This table covers 6 point defects in crystals that contain indium and gives density of states near the Fermi level and maximum shift of a host atom for each. The values come from LDA calculations run in the unnamed plane-wave code.

```
crystal      crystal structure                                              defect  DOS within 0.4 eV of the Fermi level (states/eV per atom)  max. shift of a host atom (Å)
YIn3N4                   Pm-3m  N vacancy (next to 4 In and 2 Y), cell of 31 atoms                                                      0.099                          0.057
In2SiS                     R3m                 In-on-Si antisite, cell of 28 atoms                                                      0.249                          0.198
Al3GaIn2As6               C2/m          Al vacancy (site 2 of 2), cell of 35 atoms                                                      0.305                          0.658
GaInSbAs                   R3m                 Sb-on-Ga antisite, cell of 52 atoms                                                      0.136                          0.326
Ti2InN                P6_3/mmc                 In-on-Ti antisite, cell of 32 atoms                                                      0.491                          0.134
Ti2InAg                   P4mm                 Ag-on-In antisite, cell of 32 atoms                                                      0.871                          0.151
```

Across these rows, density of states near the Fermi level and maximum shift of a host atom vary without a clear pattern. The density of states near the Fermi level ranges from 0.099 states/eV per atom for the N vacancy in YIn3N4 to 0.871 states/eV per atom for the Ag-on-In antisite in Ti2InAg.